### Computed formation energy, Debye temperature and shear modulus of crystals that contain zirconium

I calculated the formation energy, Debye temperature and shear modulus of 6 crystals that contain zirconium with optB88-vdW in SIESTA 5.4.2. The results are in the table.

```
crystal            formation energy (eV/atom)  elastic Debye temperature (K)  shear modulus (GPa)
ZrSnS4 (Imma)                           -1.16                            286                24.28
ZrN (rock salt)                         -2.19                            646               144.68
ZrTiN2 (P4/mmm)                         -2.14                            754               162.62
ZrO2 (P4_2/nmc)                         -3.80                            472                60.19
Ba2ZrPbO6 (Fm-3m)                       -2.94                            442                79.38
ZrHfN2 (P4/mmm)                         -2.18                            550               149.30
```

The shear modulus ranges from 24.28 GPa for ZrSnS4 to 162.62 GPa for ZrTiN2. On the whole, the shear modulus is higher where the Debye temperature is higher. Compare ZrN with ZrHfN2: Debye temperature 646 K against 550 K, shear modulus 144.68 GPa against 149.30 GPa. The Debye temperature of ZrN is higher, and still its shear modulus is lower. The mean shear modulus is 152.20 GPa for the 3 crystals that contain nitrogen and 54.62 GPa for the remainder.